# Outward shift of the neighbours and maximum shift of a host atom for a set of indium vacancies

Here you find 8 indium vacancies. For each of them, the outward shift of the neighbours and maximum shift of a host atom were calculated with PBEsol in Quantum ESPRESSO 7.5, and the table shows the results.

<table>
<tr><th>crystal</th><th>crystal structure</th><th>defect</th><th>mean outward shift of neighbours (Å)</th><th>max. shift of a host atom (Å)</th></tr>
<tr><td>AlIn3N4</td><td>P3m1</td><td>In vacancy (site 2 of 3), cell of 31 atoms</td><td>0.180</td><td>0.3</td></tr>
<tr><td>InN</td><td>rock salt</td><td>In vacancy, cell of 31 atoms</td><td>0.157</td><td>0.2</td></tr>
<tr><td>LiTi2InO6</td><td>R3</td><td>In vacancy, cell of 39 atoms</td><td>0.148</td><td>0.4</td></tr>
<tr><td>GaInAsN</td><td>R3m</td><td>In vacancy, cell of 27 atoms</td><td>0.144</td><td>0.6</td></tr>
<tr><td>GaInN2</td><td>P3m1</td><td>In vacancy (site 2 of 2), cell of 31 atoms</td><td>0.108</td><td>0.2</td></tr>
<tr><td>Ga4In2SbAs5</td><td>P3m1</td><td>In vacancy (next to 4 As), cell of 35 atoms</td><td>−0.454</td><td>0.5</td></tr>
<tr><td>LiIn2Pt</td><td>Heusler</td><td>In vacancy, cell of 31 atoms</td><td>−0.491</td><td>1.0</td></tr>
<tr><td>InTe</td><td>–</td><td>In vacancy, sheet, cell of 35 atoms</td><td>−0.776</td><td>1.3</td></tr>
</table>

With 0.180 Å, the outward shift of the neighbours of the In vacancy in AlIn3N4 is the largest in this table. The outward shift of the neighbours of the In vacancy in InTe, −0.776 Å, is the smallest. Crystals with a larger outward shift of the neighbours tend to have a smaller maximum shift of a host atom. The In vacancy in LiTi2InO6 and the In vacancy in GaInN2 go against this tendency. The outward shift of the neighbours is 0.148 Å for the In vacancy in LiTi2InO6 and 0.108 Å for the In vacancy in GaInN2, so it is larger for the In vacancy in LiTi2InO6, but the maximum shift of a host atom of the In vacancy in LiTi2InO6 is larger: 0.4 Å compared with 0.2 Å. On average, the outward shift of the neighbours is 0.147 Å for the 4 crystals that contain nitrogen. For the remaining crystals it is −0.393 Å.